SIESTA 5.4.2 was used with AM05 for all entries. The table holds formation energy, volume per atom and effective hole mass. It covers 8 crystals that contain tin.

```json
[
  {"crystal": "ZnCdSn2O6", "structure": "R3", "formation energy (eV/atom)": -1.429, "volume per atom (Å³)": 12.3, "hole mass (mₑ)": 2.43},
  {"crystal": "Mg2GeSnO6", "structure": "R3", "formation energy (eV/atom)": -2.037, "volume per atom (Å³)": 10.7, "hole mass (mₑ)": 2.05},
  {"crystal": "Ti2GeSnO8", "structure": "Pmmm", "formation energy (eV/atom)": -2.374, "volume per atom (Å³)": 10.8, "hole mass (mₑ)": 1.67},
  {"crystal": "GeSnO4", "structure": "P-42_1m", "formation energy (eV/atom)": -1.591, "volume per atom (Å³)": 11.1, "hole mass (mₑ)": 1.49},
  {"crystal": "CsSnBr2Cl", "structure": "Pmmm", "formation energy (eV/atom)": -1.438, "volume per atom (Å³)": 36.9, "hole mass (mₑ)": 0.39},
  {"crystal": "CsSnIBrCl", "structure": "Pmmm", "formation energy (eV/atom)": -1.350, "volume per atom (Å³)": 39.9, "hole mass (mₑ)": 0.39},
  {"crystal": "CsSnI2Cl", "structure": "Pmmm", "formation energy (eV/atom)": -1.286, "volume per atom (Å³)": 42.4, "hole mass (mₑ)": 0.37},
  {"crystal": "CdSnPb2Se4", "structure": "R3m", "formation energy (eV/atom)": -0.534, "volume per atom (Å³)": 27.0, "hole mass (mₑ)": 0.19}
]
```

The top value of the formation energy belongs to CdSnPb2Se4: -0.534 eV/atom. The bottom value belongs to Ti2GeSnO8: -2.374 eV/atom. A larger volume per atom mostly goes with a higher formation energy. The link is not strict. An exception is CsSnIBrCl compared with CdSnPb2Se4. Its volume per atom is larger: 39.9 Å³ versus 27.0 Å³. Its formation energy is lower: -1.350 eV/atom versus -0.534 eV/atom. Averages help here. The 3 crystals that contain germanium reach a mean formation energy of -2.001 eV/atom. The rest give a mean of -1.207 eV/atom.